Band gaps in a set of crystals that contain oxygen

For this report, the band gaps of 10 crystals that contain oxygen were calculated with LDA using GPAW, and the results are collected in the following table. For the structures, I used geometries that had been relaxed earlier with PBE+D3(BJ). The column for mean atomic mass follows from the formula alone and is therefore not a calculated result.

| crystal | mean atomic mass (u) | band gap (eV) |
|---|---|---|
| AlCuO2 (P4/mmm) | 31 | 0.000 |
| Ge2CO2 (I-4m2) | 38 | 1.325 |
| ScVSe2O2 (P-6m2) | 48 | 0.000 |
| ZnCuSn2O4 (P4mm) | 54 | 0.000 |
| Rb2Na2Br2O (I4/mmm) | 56 | 0.833 |
| AlIO (Pmmn) | 57 | 1.985 |
| CuSn3O4 (Pmm2) | 60 | 0.000 |
| CdSnO2 (P4mm) | 66 | 0.466 |
| SnO (Cmc2_1) | 67 | 1.147 |
| GaAuO2 (P4mm) | 75 | 0.000 |

A useful comparison is between Rb2Na2Br2O and AlIO: their mean atomic mass is very similar at 56 u and 57 u, while their band gap is clearly different at 0.833 eV and 1.985 eV. For these crystals, the mean atomic mass and the band gap vary without any clear connection to each other.